The table below lists the density of states near the Fermi level and degree of spin polarisation near the Fermi level of 13 crystals that contain germanium, calculated with PBEsol in SIESTA 5.4.2. I added the mean atomic mass for comparison. It comes from the formula, not from the calculations.

```
crystal,mean atomic mass (u),DOS within 0.2 eV of the Fermi level (states/eV per atom),degree of spin polarisation (%)
CrNiGe (P6_3/mmc),61.11,0.773,0.1
VAl2Ge (P4/mmm),44.38,0.589,3.4
Mn2Cu2GeSb (Pmm2),71.89,0.604,3.6
Mn3ZnGe2 (P6/mmm),62.58,0.983,9.3
MnRuGe (P6_3/mmc),76.21,0.572,12.4
CrCoGe (P6_3/mmc),61.19,1.015,24.4
SrFePdGe2 (I-4m2),79.03,0.771,28.5
CrGe (P2_13),62.31,0.898,37.1
LaCrGe3 (P6_3/mmc),81.76,0.362,48.3
InCo4Ge3 (R3),71.06,0.781,52.1
Sr2ReGeO6 (P-3m1),53.01,0.264,56.7
VCd2Ge (P4/mmm),87.10,0.910,61.6
Sr2RuGeO6 (I4/m),44.49,0.429,88.8
```

Knowing the density of states near the Fermi level of one of these crystals doesn't tell you much about its degree of spin polarisation near the Fermi level.